Table of density, formation energy and mean nearest-neighbour distance: crystals of space group P4/mmm that contain aluminium

The table below lists the density, formation energy and mean nearest-neighbour distance of 10 crystals of space group P4/mmm that contain aluminium, which I calculated with PBEsol in CP2K 2026.2. The mean atomic mass in the table is not a calculated result. It follows from the formula.

\begin{tabular}{lrrrr}
\hline
crystal & density (g/cm³) & mean atomic mass (u) & formation energy (eV/atom) & mean nearest-neighbour distance (Å) \\
\hline
TiAl5Co & 3.79 & 35 & -0.41 & 2.519 \\
TiAl5Cu & 3.71 & 35 & -0.23 & 2.568 \\
TiAl5Rh & 4.22 & 41 & -0.51 & 2.582 \\
BaSrAl8 & 3.22 & 44 & -0.24 & 2.827 \\
La2ScAlO6 & 6.15 & 45 & -3.36 & 2.077 \\
TiNbAl2 & 4.97 & 49 & -0.35 & 2.817 \\
TiAl5Ir & 5.49 & 54 & -0.52 & 2.589 \\
AlSb & 4.76 & 74 & 0.28 & 2.738 \\
AlInSe2 & 5.47 & 75 & -0.42 & 2.833 \\
HfAl & 9.22 & 103 & -0.36 & 2.957 \\
\hline
\end{tabular}

On the whole, the mean nearest-neighbour distance is larger where the mean atomic mass is higher. An exception is TiAl5Ir: its mean atomic mass is higher than that of BaSrAl8 (54 u against 44 u), yet its mean nearest-neighbour distance is smaller (2.589 Å against 2.827 Å). In the series TiAl5Co 2.519 Å, TiAl5Rh 2.582 Å, TiAl5Ir 2.589 Å, where one element is replaced by the next one down its group, the mean nearest-neighbour distance increases each time.